PBEsol calculations performed in GPAW provide the gap between filled and empty levels and substitution energy of the 9 point defects in crystals that contain lutetium collected here.

<table>
<tr><th>crystal</th><th>crystal structure</th><th>defect</th><th>gap between filled and empty levels (eV)</th><th>substitution energy (eV)</th></tr>
<tr><td>LuTaO4</td><td>C2/c</td><td>Nb-doped, cell of 24 atoms</td><td>3.59</td><td>0.293</td></tr>
<tr><td>Lu2MgS4</td><td>spinel</td><td>Cd-doped, cell of 28 atoms</td><td>1.49</td><td>1.595</td></tr>
<tr><td>LuPO4</td><td>I4_1/amd</td><td>Ti-doped, cell of 36 atoms</td><td>0.56</td><td>3.525</td></tr>
<tr><td>LuScTa2O8</td><td>P2</td><td>Mo-doped, cell of 24 atoms</td><td>0.25</td><td>3.850</td></tr>
<tr><td>LuNiSb</td><td>half-Heusler</td><td>Sc-doped, cell of 24 atoms</td><td>0.22</td><td>−0.116</td></tr>
<tr><td>LuNiBi</td><td>I-4m2</td><td>Si-doped, −1% biaxial strain in the (001) plane, cell of 24 atoms</td><td>0.00</td><td>0.100</td></tr>
<tr><td>LuVS4</td><td>I4_1/amd</td><td>Ti-doped, cell of 36 atoms</td><td>0.00</td><td>−0.273</td></tr>
<tr><td>LuAgO2</td><td>R-3m</td><td>Pb-doped, cell of 28 atoms</td><td>0.00</td><td>0.369</td></tr>
<tr><td>Lu2O3</td><td>P-3m1</td><td>Pb-doped, −1.5% biaxial strain in the (0001) plane, cell of 30 atoms</td><td>0.00</td><td>7.217</td></tr>
</table>

Gap between filled and empty levels and substitution energy do not appear to be related in any clear way here.